# Computed density, mean nearest-neighbour distance and formation energy of crystals of space group Amm2

We calculated the density, mean nearest-neighbour distance and formation energy of 20 crystals of space group Amm2 with PET-OMat-S, using UPET 0.3.1, and the results are collected in the table.

| crystal | density (g/cm³) | mean nearest-neighbour distance (Å) | formation energy (eV/atom) |
|---|---|---|---|
| Al3BSbAs2P | 3.8 | 2.27 | −0.2383 |
| Y3Sc3FeP2 | 4.5 | 2.76 | −0.7169 |
| Mn5FeGe2 | 8.1 | 2.53 | −0.0939 |
| TiCrH | 5.6 | 1.84 | −0.0705 |
| Ga8As5P3 | 4.7 | 2.43 | −0.3582 |
| La2PtSi6 | 5.7 | 2.54 | −0.5265 |
| Ni2Pd4Si3 | 8.7 | 2.38 | −0.6378 |
| Hf3TiN2 | 11.5 | 2.17 | −1.2945 |
| La2CdPb | 7.4 | 3.23 | −0.4567 |
| MnFePd3Pt3 | 14.1 | 2.75 | −0.2433 |
| Pd2Pt4Si3 | 13.5 | 2.45 | −0.6459 |
| Ni2Ir4Ge3 | 14.6 | 2.51 | −0.0785 |
| Fe6CoPd | 8.5 | 2.48 | 0.0269 |
| NbWSi4 | 7.4 | 2.60 | −0.2022 |
| AgAu2PdPt2 | 16.7 | 2.82 | −0.0180 |
| Pd2Ir3RuSi3 | 12.5 | 2.41 | −0.4673 |
| TaNb4C5 | 8.7 | 2.28 | −0.1547 |
| AuPd5Sn2 | 11.9 | 2.82 | −0.4255 |
| GaAl3As4 | 4.0 | 2.48 | −0.4429 |
| KScHf2Se6 | 5.3 | 2.68 | −1.1803 |

The formation energy spans from −1.2945 eV/atom for Hf3TiN2 up to 0.0269 eV/atom for Fe6CoPd. The density and the formation energy do not appear to be connected in any evident way here.